Calculated formation energy and volume per atom of crystals that contain phosphorus

The following table lists 15 crystals that contain phosphorus together with their formation energy and volume per atom, values that were obtained from PBEsol+D3 calculations carried out in SIESTA.

```
crystal            formation energy (eV/atom)  volume per atom (Å³)
Ga6Sb2As3P (P1)                       -0.2483                 24.09
Ga2PN (Cm)                            -0.3652                 15.42
Sr2Au2AsP (P-6m2)                     -0.9598                 22.85
GaInP2 (P3m1)                         -0.2555                 22.67
SiBPN4 (R3)                           -1.0979                 11.90
Al6PN5 (Cm)                           -1.3717                 11.71
MgGeP2 (I-42d)                        -0.2948                 21.91
Ga5Sb4P (Imm2)                        -0.1539                 26.72
Ga6Sb2As3P (Pmm2)                     -0.2370                 24.08
GaInSbP (Ima2)                        -0.1228                 26.90
MgCdGe2P4 (I-4)                       -0.1955                 21.93
AlGa3Bi2P2 (Amm2)                     -0.0718                 25.43
Ga6PN5 (Cm)                           -0.6165                 12.64
Ga2In2SbP3 (Amm2)                     -0.1784                 24.76
Ga3P2N (Cc)                           -0.4282                 16.74
```

Of all the crystals listed, AlGa3Bi2P2 shows the highest formation energy (-0.0718 eV/atom), while the lowest formation energy belongs to Al6PN5 (-1.3717 eV/atom). On the whole, crystals with a higher formation energy also tend to have a larger volume per atom, although the tendency is not without exceptions.

The comparison between Ga2PN and Sr2Au2AsP does not fit this picture. The formation energy of Ga2PN is -0.3652 eV/atom, higher than the -0.9598 eV/atom of Sr2Au2AsP, but the volume per atom of Ga2PN is smaller, at 15.42 Å³ compared with 22.85 Å³. For the 10 crystals that contain gallium, the formation energy averages -0.2678 eV/atom, whereas for the remaining crystals it averages -0.7839 eV/atom.

It should be kept in mind that such calculations do not establish whether every one of these crystals can be synthesised, and some are known only as hypothetical structures.